Computed minimum optical phonon frequency and density across crystals of three elements

Here we compare minimum optical phonon frequency and density for 12 crystals of three elements. The values come from calculations with MACE-MPA-0+D3(BJ), run in MACE.

```
crystal,structure,min. optical phonon at Γ (cm⁻¹),density (g/cm³)
BeHg4Te5,Imm2,14,7.478
InAuI4,C2/m,-30,6.575
InAgSe2,P-4m2,23,5.679
ZrPtS4,P3m1,22,5.575
AlGa4Sb5,I-4m2,46,5.286
GaAlSb2,Cm,41,4.912
Mg3Zn2O5,R-3m,98,4.907
Sn4TeS7,P3m1,67,4.855
Al3InO6,R-3,166,4.606
Ge2SnO6,C222,-109,3.600
Si2CO6,C222,-168,2.590
MgSiO3,Ibam,-26,2.348
```

At the top of the range is Al3InO6, with the highest minimum optical phonon frequency: 166 cm⁻¹. At the bottom is Si2CO6, with -168 cm⁻¹. No clear link between minimum optical phonon frequency and density appears here. The 3 crystals that contain aluminium have a mean minimum optical phonon frequency of 84 cm⁻¹. The others average -12 cm⁻¹.

Look at the signs in this table. A negative frequency here stands for an imaginary one. Imaginary frequencies mean the structure is not stable in this form.